The table below lists the volume per atom, density and net spin moment per atom of 14 crystals of space group Cmmm that contain oxygen, calculated with PBEsol in the unnamed code. The values of the mean atomic mass derive from the formula of each crystal, not from the calculations.

| crystal | volume per atom (Å³) | density (g/cm³) | mean atomic mass (u) | net moment per atom (μB) |
|---|---|---|---|---|
| Fe4TeSO12 | 9.37 | 5.660 | 31.95 | 0.472 |
| Fe4WTeO12 | 9.63 | 6.959 | 40.38 | 0.260 |
| Ba2CoCu2SeSO2 | 16.93 | 6.578 | 67.08 | 0.225 |
| Ti3VO8 | 10.16 | 4.391 | 26.88 | 0.083 |
| BaCu3O4 | 14.71 | 5.531 | 49.00 | 0.061 |
| NbV3O8 | 10.17 | 5.086 | 31.14 | 0.332 |
| VSbO4 | 11.04 | 5.931 | 39.45 | 0.297 |
| TaV3O8 | 10.19 | 6.268 | 38.48 | 0.333 |
| MnCrO4 | 9.14 | 5.176 | 28.49 | 0.154 |
| TaRuO4 | 11.07 | 8.652 | 57.67 | 0.043 |
| TiNbMn2O8 | 10.11 | 5.182 | 31.55 | 0.512 |
| FeTeO4 | 11.45 | 5.979 | 41.24 | 0.705 |
| HfTi2MoO8 | 11.07 | 6.230 | 41.51 | 0.166 |
| TiVO4 | 10.01 | 4.500 | 27.13 | 0.167 |

The volume per atom ranges from 9.14 Å³ for MnCrO4 to 16.93 Å³ for Ba2CoCu2SeSO2. Crystals with a higher mean atomic mass tend to have a larger volume per atom as well. One departure from the trend involves Fe4TeSO12 and Ti3VO8: Fe4TeSO12 has the higher mean atomic mass of the two (31.95 u versus 26.88 u) but the smaller volume per atom (9.37 Å³ versus 10.16 Å³). A further exception is found for Fe4WTeO12 and NbV3O8. Although Fe4WTeO12 has the higher mean atomic mass (40.38 u against 31.14 u), its volume per atom is smaller than that of NbV3O8 (9.63 Å³ against 10.17 Å³).